### Crystals of two elements: calculated density of states near the Fermi level, maximum zone-centre phonon frequency without LO shift and minimum optical phonon frequency

We calculated the density of states near the Fermi level, maximum zone-centre phonon frequency without LO shift and minimum optical phonon frequency of 7 crystals of two elements with PBE+D4, using CP2K, and the results are collected in the table.

| crystal | DOS within 0.2 eV of the Fermi level (states/eV per atom) | max. phonon at Γ, no LO shift (cm⁻¹) | min. optical phonon at Γ (cm⁻¹) |
|---|---|---|---|
| K3Ba (Fm-3m) | 1.150 | 82.3 | 58.7 |
| CsK3 (Fm-3m) | 0.917 | 65.2 | 46.5 |
| CuO (P4_2/mmc) | 0.544 | 535.6 | 167.4 |
| CaAl2 (cubic Laves) | 0.447 | 354.2 | 180.7 |
| AgSe3 (P4/mmm) | 0.434 | 211.1 | 23.7 |
| CuS (P4_2/mmc) | 0.385 | 353.2 | 117.9 |
| CuSe (P4_2/mmc) | 0.346 | 254.0 | 94.5 |

If we compare the maximum zone-centre phonon frequency without LO shift with the minimum optical phonon frequency, we find that the two rise together for the most part. The tendency does not always hold. For CuO the maximum zone-centre phonon frequency without LO shift is 535.6 cm⁻¹, for CaAl2 it is 354.2 cm⁻¹. The minimum optical phonon frequency of CuO is 167.4 cm⁻¹, which is lower than the 180.7 cm⁻¹ of CaAl2.